Below you will find 7 films that contain sulfur. Their electron affinity and band gap were computed with optB88-vdW in CP2K 2026.2. Structure relaxation was done beforehand, using r2SCAN.

```
crystal         crystal structure    film  electron affinity (eV)  band gap (eV)
ZnHgSeS(11-20)               P3m1   4.1 Å                     4.1            2.0
Ba2S3(110)                 I4_1md   8.3 Å                     2.5            2.0
Zn3SeS2(010)                 Imm2  17.3 Å                     4.1            1.8
Pb2TeS(11-20)                R-3m   4.4 Å                     3.4            1.5
ZrS2(100)                  Pca2_1  12.8 Å                     3.4            1.2
KHgS(001)                    C2/m   7.1 Å                     2.2            1.1
HfSnS4(110)                  Imma   7.7 Å                     5.5            0.9
```

The largest electron affinity in the table belongs to HfSnS4(110) (5.5 eV). The smallest electron affinity belongs to KHgS(001) (2.2 eV). Sorting by band gap does not bring any clear order into electron affinity for this set.